The bulk moduli below are computed values. We got them with PBE in the unnamed plane-wave code, for 9 crystals of three elements. The mean atomic mass is just the formula, worked out. No calculation needed.

```
crystal         structure  bulk modulus (GPa)  mean atomic mass (u)
V2GeC            P6_3/mmc                 181                    47
SrVO3    cubic perovskite                 181                    37
HgCr2O4            spinel                 159                    53
Ca2ZnN2            I4/mmm                  78                    35
InGaP2                R3m                  66                    62
ZrTeSe             P4/nmm                  57                    99
TlCdF3   cubic perovskite                  57                    75
LiInTe2      chalcopyrite                  23                    94
CsSnBr3             Pm-3m                  19                    98
```

Put the mean atomic mass next to the bulk modulus. Mostly, when one goes up, the other goes down. Here's an exception. The mean atomic mass of V2GeC, 47 u, is higher than the 35 u of Ca2ZnN2. Even so, the bulk modulus of V2GeC is higher: 181 GPa, where Ca2ZnN2 has 78 GPa.